# Minimum direct gap, maximum zone-centre phonon frequency without LO shift and effective electron mass in a set of crystals that contain antimony

Listed here are 14 crystals that contain antimony with their minimum direct gap, maximum zone-centre phonon frequency without LO shift and effective electron mass, calculated at the r2SCAN level using VASP 6.6.1.

```
crystal         structure  minimum direct gap (eV)  max. phonon at Γ, no LO shift (cm⁻¹)  electron mass (mₑ)
Al4SbP3             P-43m                      0.9                                413.68                0.25
Al4SbAsP2           P-42m                      0.9                                409.26                0.24
AlIn2SbP2            Imm2                      0.7                                373.36                0.10
Al2SbAs            Pmn2_1                      1.2                                368.26                0.35
Al2SbAs             P-4m2                      1.1                                365.95                0.18
Al3Sb2As             P3m1                      0.8                                360.71                0.13
Ca4Sb2O            I4/mmm                      1.5                                351.60                0.24
Al2GaSb3            I-4m2                      1.0                                340.33                0.11
Al2Ga2Sb3As           R3m                      0.7                                337.03                0.13
Cs2Mg2SbP            P4mm                      1.4                                294.45                0.38
TaFeSb       half-Heusler                      1.7                                274.46                0.35
CaMg2Sb2            P-3m1                      2.0                                251.94                0.31
YPtSb        half-Heusler                      0.4                                184.17                0.05
Rb3Sb            P6_3/mmc                      0.6                                 93.25                0.15
```

Of the crystals in the table, Al4SbP3 has the highest maximum zone-centre phonon frequency without LO shift (413.68 cm⁻¹) and Rb3Sb the lowest (93.25 cm⁻¹). Across this set, the effective electron mass gives no reliable indication of the maximum zone-centre phonon frequency without LO shift. Taking the 8 crystals that contain aluminium as a group, I obtain a mean maximum zone-centre phonon frequency without LO shift of 371.07 cm⁻¹, against 241.64 cm⁻¹ for all other entries.